**Band gaps for a set of crystals that contain sulfur**

Listed below are 10 crystals that contain sulfur together with their band gaps, as calculated in FLEUR MaX-R8.1 at the LDA (VWN) level. Before these calculations, the structures were relaxed using r2SCAN, which is not the method used for the values here. The mean atomic mass in the table is not a calculated result. It follows directly from the chemical formula.

| crystal | band gap (eV) | mean atomic mass (u) |
|---|---|---|
| GaS (Pnnm) | 1.64 | 50.9 |
| CaCu2SiSeS3 (Cm) | 1.35 | 46.3 |
| YTlS2 (P6_3/mmc) | 1.32 | 89.4 |
| Tl3AsS3 (R3m) | 0.97 | 112.0 |
| Pb6SeS5 (C2/m) | 0.29 | 123.5 |
| Sn4PbS5 (I4/mmm) | 0.00 | 84.2 |
| Cd6Te3Se2S (P3m1) | 0.00 | 103.9 |
| ZnCu3S4 (P-43m) | 0.00 | 48.0 |
| Sn4TeS3 (Pm-3m) | 0.00 | 87.3 |
| Zr2CS (P6_3/mmc) | 0.00 | 56.6 |

Sorting the crystals by band gap does not bring any clear order to the mean atomic mass.